For 14 crystals of space group Cm, we calculated the band gap and formation energy with PBE, using GPAW 26.7.0. The results are collected in the following table. The mean atomic mass in the table is not a calculated result. It follows directly from the formula.

```
crystal      band gap (eV)  mean atomic mass (u)  formation energy (eV/atom)
In4AuSb5              0.00                126.50                     −0.0580
GePb2C                0.00                124.76                      0.8617
Nb3As3IBr2            0.00                 87.80                     −0.3477
SiGe3Sn2              0.00                 80.57                      0.0588
Si5Ge6Pb              0.00                 65.28                      0.1038
Si4GeSn4C3            0.00                 57.99                      0.4536
Fe2Co3Ni              0.00                 57.86                      0.0196
Si7Ge3Sn2             0.16                 54.33                      0.0867
MgCd2O3               0.60                 49.52                     −1.5271
BaSrAl7Ga             0.00                 48.35                     −0.2681
Al6Co2Ni3Cu           0.00                 43.28                     −0.5435
CoNi2RuSi8            0.00                 41.84                     −0.3832
Al5In3N8              1.68                 36.96                     −0.7485
ScAl3N4               3.58                 22.74                     −1.3579
```

In most cases, the crystal with the higher mean atomic mass also has the higher formation energy. This does not hold for In4AuSb5 and Si4GeSn4C3. The mean atomic mass of In4AuSb5 is higher (126.50 u against 57.99 u), but its formation energy of −0.0580 eV/atom is lower than the 0.4536 eV/atom of Si4GeSn4C3.

The tendency also breaks down for Nb3As3IBr2 and Si7Ge3Sn2. Although Nb3As3IBr2 has a higher mean atomic mass than Si7Ge3Sn2, 87.80 u versus 54.33 u, its formation energy of −0.3477 eV/atom is lower than the 0.0867 eV/atom of Si7Ge3Sn2. Among the entries, 5 crystals contain germanium. Their formation energy averages 0.3129 eV/atom, and that of the other crystals −0.5794 eV/atom. Keep in mind that PBE usually gives band gaps smaller than the measured values.